We calculated the distance to the site's neighbours, density of states near the Fermi level and change in volume per atom of 10 silicon-doped crystals with PBE in GPAW and give the results in the table.

```
crystal	crystal structure	defect	mean distance to neighbours (Å)	DOS within 0.4 eV of the Fermi level (states/eV per atom)	change in volume (%)
Ti2GaAs3	P-6m2	Si-doped, cell of 24 atoms	2.94	0.5	1.8
La6GaAs	P4/mmm	Si-doped, cell of 32 atoms	3.43	1.2	0.1
Nb4AsP3	Pmm2	Si-doped, cell of 32 atoms	2.59	0.3	-0.3
Ge	R-3	Si-doped, cell of 32 atoms	2.47	0.2	-0.6
CsCu4As3	P4/mmm	Si-doped, cell of 32 atoms	2.42	0.5	-0.7
Nb2AlC	P6_3/mmc	Si-doped, −0.75% biaxial strain in the (0001) plane, cell of 32 atoms	2.96	0.4	-0.8
Ti2AlC	P6_3/mmc	Si-doped, cell of 32 atoms	2.95	0.4	-1.0
Li4Ga2PdPt	R3m	Si-doped, cell of 32 atoms	2.56	0.3	-1.0
SbAs4	C2/m	Si-doped, cell of 30 atoms	2.87	0.2	-1.3
NaLiGaH2	I4mm	Si-doped, cell of 25 atoms	1.60	0.1	-1.5
```

In most cases a crystal whose density of states near the Fermi level is higher than another's also has a change in volume per atom that is larger. Compare Si-doped Ti2AlC and Si-doped Ge: the density of states near the Fermi level is 0.4 states/eV per atom for Si-doped Ti2AlC and 0.2 states/eV per atom for Si-doped Ge, while the change in volume per atom is −1.0 % and −0.6 %. So here the higher density of states near the Fermi level goes with the smaller change in volume per atom. Si-doped CsCu4As3 and Si-doped Nb4AsP3 also go against the trend. Si-doped CsCu4As3 has the higher density of states near the Fermi level (0.5 states/eV per atom against 0.3 states/eV per atom), yet its change in volume per atom is smaller (−0.7 % against −0.3 %). Taking only the 5 crystals that contain arsenic, the mean change in volume per atom comes to −0.1 %, against −1.0 % for the remaining ones.